**Comparison of crystals of space group P-42m by estimated Vickers hardness and lattice parameter a**

Calculated values of estimated Vickers hardness and lattice parameter a for 16 crystals of space group P-42m are collected in the table. All calculations used PET-OMat-S and were run in UPET.

\begin{tabular}{lrr}
\hline
crystal & estimated Vickers hardness (GPa) & a (Å) \\
\hline
AlIn7P8 & 4.97 & 5.8963 \\
In4Sb2AsP & 3.31 & 6.3579 \\
AlGaIn2N4 & 12.22 & 4.7332 \\
Ga4SbAs2P & 5.65 & 5.8152 \\
Si14SnC & 8.57 & 5.4025 \\
AlGa2BN4 & 21.13 & 4.2871 \\
In4SbAsP2 & 3.95 & 6.1817 \\
Ga4Sb2AsP & 5.17 & 5.9269 \\
Al2GaInSb4 & 3.80 & 6.3330 \\
Si2Ge5C & 8.08 & 5.3971 \\
GeSnC6 & 20.89 & 4.1567 \\
Al2GaInN4 & 14.64 & 4.5956 \\
SiGe5C2 & 8.89 & 5.1118 \\
Si5Sn2C & 4.80 & 5.4250 \\
In4SbAs2P & 3.67 & 6.2513 \\
Al4SbAs2P & 5.50 & 5.8016 \\
\hline
\end{tabular}

The estimated Vickers hardness broadly decreases as the lattice parameter a increases across the table. The trend does not hold for Ga4SbAs2P relative to Si5Sn2C. The lattice parameter a is larger for Ga4SbAs2P (5.8152 Å) than for Si5Sn2C (5.4250 Å), while the estimated Vickers hardness is higher for Ga4SbAs2P (5.65 GPa) than for Si5Sn2C (4.80 GPa). Replacing one element by its heavier group neighbours does not shift the estimated Vickers hardness steadily either way: Al4SbAs2P 5.50 GPa, Ga4SbAs2P 5.65 GPa, In4SbAs2P 3.67 GPa. Splitting the table into the 3 crystals that contain nitrogen and the rest gives a mean estimated Vickers hardness of 16.00 GPa for the first group and 6.71 GPa for the second.